**Calculated density, lattice parameter b and mean nearest-neighbour distance for crystals of space group P2/m that contain sulfur**

Using GPAW at the PBEsol level, we computed the density, lattice parameter b and mean nearest-neighbour distance of 13 crystals of space group P2/m that contain sulfur. The table collects these results. Unlike the other values, the mean atomic mass needs no calculation beyond the formula.

```
crystal     mean atomic mass (u)  density (g/cm³)   b (Å)  mean nearest-neighbour distance (Å)
Pb8Se5S3                   134.3             8.17  4.2580                                2.999
Sn4TeSeS2                   93.2             5.98  4.1931                                2.906
Bi4P4Te3S3                 102.8             6.94  4.1222                                2.562
MgPb7S8                    108.2             7.29  4.1067                                2.831
Sn6SeS5                     79.3             5.48  4.0865                                2.872
Ge4Te2SeS                   82.1             5.98  4.0180                                2.784
Cd8Se5S3                    86.9             6.80  3.9126                                2.749
Ge3SeS2                     60.2             5.05  3.8244                                2.689
MgInS2I                     66.0             4.19  3.7888                                2.567
ScInSeS2                    60.6             4.48  3.6639                                2.559
NiCuSe2S2                   57.4             5.70  3.6419                                2.288
Mg2ZnCu3S6                  41.4             4.41  3.5120                                2.391
CrReS4                      61.1             6.96  3.0865                                2.262
```

No crystal in the table exceeds Pb8Se5S3 in lattice parameter b (4.2580 Å), and none falls below CrReS4 (3.0865 Å). Crystals with a higher mean atomic mass mostly have a larger lattice parameter b as well, although this is a tendency rather than a strict rule. Compare MgPb7S8 with Sn4TeSeS2. Although MgPb7S8 has the higher mean atomic mass of the two (108.2 u against 93.2 u), its lattice parameter b of 4.1067 Å is smaller than the 4.1931 Å of Sn4TeSeS2.